Point defects in crystals that contain germanium: maximum atomic spin moment, outward shift of the neighbours and maximum gap near the Fermi level

The maximum atomic spin moment, outward shift of the neighbours and maximum gap near the Fermi level given here for 6 point defects in crystals that contain germanium are computed values. They come from r2SCAN calculations carried out with the unnamed code.

```
crystal     crystal structure                                      defect  max. spin moment of an atom (μB)  mean outward shift of neighbours (Å)  max. gap near the Fermi level (eV)
LaYGeO5                    Pc  Ge vacancy (site 1 of 2), cell of 31 atoms                              0.70                                   0.3                               2.399
Zr3GeO8                  Cmmm  Zr vacancy (site 1 of 2), cell of 23 atoms                              0.93                                   0.2                               2.638
Si3GeO8                  P2/m  Si vacancy (site 1 of 2), cell of 47 atoms                              0.48                                   0.1                               4.491
SiGe3Sn2N8                R3m  Sn vacancy (6-fold site), cell of 27 atoms                              0.55                                   0.0                               0.497
SiGe5N8                   I-4  N vacancy (next to 3 Ge), cell of 27 atoms                              0.10                                  -0.1                               0.680
K2GeAs2                  Ibam                As vacancy, cell of 29 atoms                              0.13                                  -0.1                               0.512
```

The mean outward shift of the neighbours is 0.2 Å for the 3 crystals that contain oxygen. It is -0.1 Å for all other crystals listed. Crystals with a larger maximum atomic spin moment tend to have a larger outward shift of the neighbours. The trend is not strict. The Zr vacancy in Zr3GeO8 and the Ge vacancy in LaYGeO5 run against this trend. The Zr vacancy in Zr3GeO8 has the larger maximum atomic spin moment (0.93 μB against 0.70 μB). Yet its outward shift of the neighbours is smaller, at 0.2 Å against 0.3 Å.